Below are 9 aluminium interstitials. Their maximum shift of a host atom and maximum gap near the Fermi level were computed at the PBE level with VASP.

```json
[
  {"crystal": "AlGa2Sb3", "crystal structure": "P3m1", "defect": "Al interstitial, cell of 25 atoms", "max. shift of a host atom (Å)": 2.639, "max. gap near the Fermi level (eV)": 0.25},
  {"crystal": "AlInO3", "crystal structure": "R3m", "defect": "Al interstitial, cell of 36 atoms", "max. shift of a host atom (Å)": 1.150, "max. gap near the Fermi level (eV)": 1.50},
  {"crystal": "AlGa3InN5", "crystal structure": "Cm", "defect": "Al interstitial, cell of 31 atoms", "max. shift of a host atom (Å)": 0.549, "max. gap near the Fermi level (eV)": 0.81},
  {"crystal": "Mg3Al2N4", "crystal structure": "C2/c", "defect": "Al interstitial, cell of 37 atoms", "max. shift of a host atom (Å)": 0.427, "max. gap near the Fermi level (eV)": 1.82},
  {"crystal": "NbAlPb2O6", "crystal structure": "P4/mmm", "defect": "Al interstitial, cell of 31 atoms", "max. shift of a host atom (Å)": 0.335, "max. gap near the Fermi level (eV)": 0.88},
  {"crystal": "YAl2InN4", "crystal structure": "P3m1", "defect": "Al interstitial, cell of 33 atoms", "max. shift of a host atom (Å)": 0.235, "max. gap near the Fermi level (eV)": 0.89},
  {"crystal": "AlAs", "crystal structure": "zinc blende", "defect": "Al interstitial, cell of 33 atoms", "max. shift of a host atom (Å)": 0.152, "max. gap near the Fermi level (eV)": 0.77},
  {"crystal": "Al4SbAs3", "crystal structure": "R3m", "defect": "Al interstitial, cell of 33 atoms", "max. shift of a host atom (Å)": 0.133, "max. gap near the Fermi level (eV)": 0.22},
  {"crystal": "AlSb", "crystal structure": "zinc blende", "defect": "Al interstitial, cell of 33 atoms", "max. shift of a host atom (Å)": 0.097, "max. gap near the Fermi level (eV)": 0.87}
]
```

Look at the column for the maximum shift of a host atom. Its largest entry, 2.639 Å, is that of the Al interstitial in AlGa2Sb3. Its smallest entry, 0.097 Å, is that of the Al interstitial in AlSb. Sorting by the maximum gap near the Fermi level does not put the maximum shift of a host atom in any clear order. The two quantities appear unrelated here.